Calculated longitudinal speed of sound, Young's modulus and volume per atom of crystals of space group P-1 that contain oxygen

PET-OMat-S calculations in UPET gave the longitudinal speed of sound, Young's modulus and volume per atom listed here for 11 crystals of space group P-1 that contain oxygen.

<table>
<tr><th>crystal</th><th>longitudinal speed of sound (km/s)</th><th>Young's modulus (GPa)</th><th>volume per atom (Å³)</th></tr>
<tr><td>CrCoPt2O4</td><td>5.501</td><td>242.25</td><td>11.09</td></tr>
<tr><td>HfTi2VO8</td><td>7.854</td><td>271.38</td><td>11.11</td></tr>
<tr><td>Li2CuMo2O8</td><td>5.239</td><td>103.89</td><td>11.17</td></tr>
<tr><td>Ir2WMoO8</td><td>6.013</td><td>230.11</td><td>11.52</td></tr>
<tr><td>Hf2TiVO8</td><td>7.008</td><td>261.08</td><td>11.59</td></tr>
<tr><td>Y4Ti2MnCuO12</td><td>6.691</td><td>170.08</td><td>11.80</td></tr>
<tr><td>MgMnW2O8</td><td>5.610</td><td>161.12</td><td>11.82</td></tr>
<tr><td>LiMn2CuO4</td><td>5.954</td><td>95.95</td><td>12.09</td></tr>
<tr><td>Ta2NiO6</td><td>4.413</td><td>116.44</td><td>12.92</td></tr>
<tr><td>WMoO6</td><td>4.176</td><td>88.43</td><td>14.03</td></tr>
<tr><td>CaV4CuO12</td><td>4.587</td><td>60.96</td><td>14.14</td></tr>
</table>

The largest volume per atom belongs to CaV4CuO12 (14.14 Å³), the smallest to CrCoPt2O4 (11.09 Å³). The Young's modulus mostly falls as the volume per atom rises: a larger volume per atom tends to come with a lower Young's modulus. Y4Ti2MnCuO12 goes against this: its volume per atom is larger than that of Li2CuMo2O8 (11.80 Å³ against 11.17 Å³), yet its Young's modulus is higher (170.08 GPa against 103.89 GPa).